Crystals that contain copper: density and volume per atom

This table covers 9 crystals that contain copper. For each, it gives the density and volume per atom, calculated with LDA in VASP.

| crystal | density (g/cm³) | volume per atom (Å³) |
|---|---|---|
| ZrCu (zinc blende) | 5.58 | 23.0 |
| CuPt (R-3m) | 16.37 | 13.1 |
| CuPd (R-3m) | 11.08 | 12.7 |
| CuTe (Pmmn) | 7.47 | 21.2 |
| Al2Cu (antifluorite) | 4.27 | 15.2 |
| MgCu2 (cubic Laves) | 6.31 | 13.3 |
| Cu3Ge (Pmmn) | 9.22 | 11.8 |
| AlCu3 (Cu3Au type) | 7.78 | 11.6 |
| Ba2ScCuO4 (P4/mmm) | 5.69 | 16.3 |

A trend links the two properties. When the volume per atom is larger, the density is usually lower. An exception is CuPt. Its volume per atom of 13.1 Å³ is larger than the 11.6 Å³ of AlCu3. Its density of 16.37 g/cm³ is higher than the 7.78 g/cm³ of AlCu3.

CuPt is denser than AlCu3 despite its larger volume per atom. The reason is its heavier atoms: the mean atomic mass is 129.3 u, against 54.4 u for AlCu3. For volume per atom, ZrCu stands at the top with 23.0 Å³. AlCu3 stands at the bottom with 11.6 Å³. Measured volumes are usually slightly larger than those from LDA. Densities from LDA are therefore slightly high.